**Calculated formation energy and volume per atom for crystals of four elements**

Computed values of the formation energy and volume per atom are given for 15 crystals of four elements. We used PBEsol within Quantum ESPRESSO.

| crystal | structure | formation energy (eV/atom) | volume per atom (Å³) |
|---|---|---|---|
| InBSbAs | R3m | 0.146 | 20.755 |
| Si3Ge5SnPb | P1 | 0.098 | 24.230 |
| AlSbPN | P3m1 | −0.043 | 18.934 |
| Cu2HgSnS4 | I-42m | −0.337 | 20.892 |
| ZrCo5RuGe6 | Cmm2 | −0.374 | 13.145 |
| NaPCO | R3m | −0.465 | 21.328 |
| La4TiAs4C | P-6m2 | −0.650 | 31.210 |
| RbLiH2O2 | Pm | −1.405 | 13.776 |
| Zr2Hf3SnO2 | C2 | −1.417 | 17.382 |
| LiVSO | R3m | −1.640 | 11.002 |
| ZrTi2NbN4 | P4mm | −1.734 | 10.294 |
| HfTi4CN4 | R3m | −1.747 | 9.866 |
| MgAl4HgO8 | F-43m | −2.624 | 10.249 |
| NaVMnF6 | P4_2nm | −2.645 | 12.713 |
| LaYH2O4 | P-1 | −2.688 | 11.916 |

La4TiAs4C has the largest volume per atom in the table, at 31.210 Å³. HfTi4CN4 has the smallest, at 9.866 Å³. Crystals with a higher formation energy tend to have a larger volume per atom. The trend is not strict. InBSbAs and La4TiAs4C run against this trend. InBSbAs has the higher formation energy (0.146 eV/atom against −0.650 eV/atom). Yet its volume per atom is smaller (20.755 Å³ against 31.210 Å³).